**Maximum zone-centre phonon frequency without LO shift, transverse speed of sound and mean nearest-neighbour distance across crystals of three elements**

The rows hold 12 crystals of three elements. Their maximum zone-centre phonon frequency without LO shift, transverse speed of sound and mean nearest-neighbour distance are calculated values, obtained with PET-OMat-S in UPET 0.3.1.

| crystal | structure | max. phonon at Γ, no LO shift (cm⁻¹) | transverse speed of sound (km/s) | mean nearest-neighbour distance (Å) |
|---|---|---|---|---|
| Cr3FeC4 | Pmmm | 688 | 5.10 | 2.020 |
| Y3TiN4 | Cmmm | 606 | 4.67 | 2.305 |
| FeCoB2 | Pmn2_1 | 731 | 4.41 | 1.964 |
| Ta2MoC3 | C2/m | 690 | 3.82 | 2.210 |
| Al7Cu2Ru5 | P4/mmm | 392 | 3.55 | 2.577 |
| TiWO5 | Pmm2 | 960 | 3.54 | 1.864 |
| NiRuGe2 | Pmc2_1 | 273 | 2.89 | 2.414 |
| VSn3S8 | R-3m | 308 | 2.44 | 2.489 |
| HfVNi4 | Pmmn | 281 | 2.44 | 2.491 |
| TiMoGe | P3m1 | 313 | 1.96 | 2.614 |
| LiVSe2 | R-3m | 253 | 1.87 | 2.618 |
| InAgSn | Cm | 97 | 0.90 | 3.100 |

Crystals with a larger mean nearest-neighbour distance tend to have a lower maximum zone-centre phonon frequency without LO shift. Compare Al7Cu2Ru5 with NiRuGe2. The mean nearest-neighbour distance is 2.577 Å for Al7Cu2Ru5 and 2.414 Å for NiRuGe2. The maximum zone-centre phonon frequency without LO shift is 392 cm⁻¹ and 273 cm⁻¹. So Al7Cu2Ru5 has the larger mean nearest-neighbour distance and yet the higher maximum zone-centre phonon frequency without LO shift.